## Crystals that contain gallium: mean nearest-neighbour distance, formation energy and band gap

The table lists the mean nearest-neighbour distance, formation energy and band gap of 11 crystals that contain gallium, calculated with vdW-DF3-opt2 in Quantum ESPRESSO 7.5.

```
crystal      structure  mean nearest-neighbour distance (Å)  formation energy (eV/atom)  band gap (eV)
GaAuS2           I-42d                               2.3600                     -0.4233          0.000
AlGaW2S8            Cm                               2.3345                     -0.7254          0.000
Mg2GaAgS4        I-42m                               2.3657                     -1.0824          1.988
Zn2GaAgS4        I-42m                               2.3344                     -0.7339          1.327
MgZnGaAgS4         I-4                               2.3502                     -0.9075          1.708
KGaS2            I-42d                               2.5001                     -1.1203          2.372
GaAlN2            Cmmm                               1.9000                     -1.0296          2.715
AlGaBiP           P3m1                               2.4792                     -0.1354          0.000
Al2GaAg3S6        P31m                               2.4168                     -0.7131          1.265
Ga2In4As3N3       P3m1                               2.2283                      0.0335          0.000
AlGaPN            P3m1                               2.0439                     -0.4433          0.000
```

At 0.0335 eV/atom, the formation energy of Ga2In4As3N3 is the highest in the table. That of KGaS2, -1.1203 eV/atom, is the lowest. Crystals with a larger band gap mostly have a lower formation energy. Compare GaAlN2 with Mg2GaAgS4: the band gap is 2.715 eV and 1.988 eV respectively, so GaAlN2 has the larger band gap, yet its formation energy is higher (-1.0296 eV/atom against -1.0824 eV/atom).